We list below the maximum zone-centre phonon frequency without LO shift, elastic constant C13 and longitudinal speed of sound of 9 crystals that contain germanium. None of these numbers is measured: all come from PET-OMAD-S calculations run in UPET.

| crystal | structure | max. phonon at Γ, no LO shift (cm⁻¹) | C13 (GPa) | longitudinal speed of sound (km/s) |
|---|---|---|---|---|
| GeSnPb4 | P3m1 | 180 | 23.3 | 2.4 |
| GeO2 | P4_12_12 | 903 | 10.7 | 3.6 |
| CaGe2Sn | P4/mmm | 215 | 44.3 | 3.9 |
| CaPd2Ge2 | I4/mmm | 241 | 79.0 | 4.3 |
| WGeC2 | P3m1 | 675 | 133.4 | 5.6 |
| VSiGe | I4mm | 339 | 81.4 | 7.0 |
| MgZnGe2O6 | R3 | 678 | 89.0 | 7.1 |
| Ge2SnN4 | R3m | 840 | 83.2 | 7.4 |
| ZrSi4GeN8 | R3m | 905 | 118.7 | 10.0 |

In most of the table, the elastic constant C13 grows with the longitudinal speed of sound, so that a higher longitudinal speed of sound tends to come with a higher elastic constant C13. Ge2SnN4 and WGeC2 go against the tendency. Although the longitudinal speed of sound of Ge2SnN4 is higher (7.4 km/s versus 5.6 km/s), its elastic constant C13 is lower than that of WGeC2 (83.2 GPa versus 133.4 GPa). The elastic constant C13 ranges from 10.7 GPa for GeO2 up to 133.4 GPa for WGeC2. The mean elastic constant C13 is 50.3 GPa for the 3 crystals that contain tin and 85.4 GPa for all the others.